### Crystals of space group P-4m2, calculated mean nearest-neighbour distance and elastic constant C44

Below are mean nearest-neighbour distance and elastic constant C44 for 16 crystals of space group P-4m2. These are calculated values, obtained with PET-OMAD-S in UPET 0.3.1.

```
crystal       mean nearest-neighbour distance (Å)  C44 (GPa)
Al3InAs2N2                                 2.1614       41.5
Si3C                                       2.0521      101.8
AlIn3As4                                   2.5743       34.8
Ca6As2Br3Cl3                               2.8482       18.3
Cd3HgTe4                                   2.8142       18.4
WSiC2                                      1.9299        0.6
CdHgS2                                     2.5284       24.2
Ga3InP4                                    2.3847       49.7
SiGe3                                      2.4159       53.0
Sc2ZnCuSi4                                 2.5787       85.2
Li2CuS2                                    2.3392        9.0
Al3InP4                                    2.3932       48.4
Li3MgCd4                                   2.8588       44.9
Pt2PbTeS2                                  2.4521        5.5
MgHgS2                                     2.4696       23.8
InB3P4                                     2.0500       80.7
```

Li3MgCd4 has the largest mean nearest-neighbour distance in the table, at 2.8588 Å. WSiC2 has the smallest, at 1.9299 Å. For these crystals, the mean nearest-neighbour distance and the elastic constant C44 appear unrelated. With 2.4159 Å and 2.4521 Å, the mean nearest-neighbour distances of SiGe3 and Pt2PbTeS2 nearly match. Their elastic constants C44, 53.0 GPa and 5.5 GPa, do not.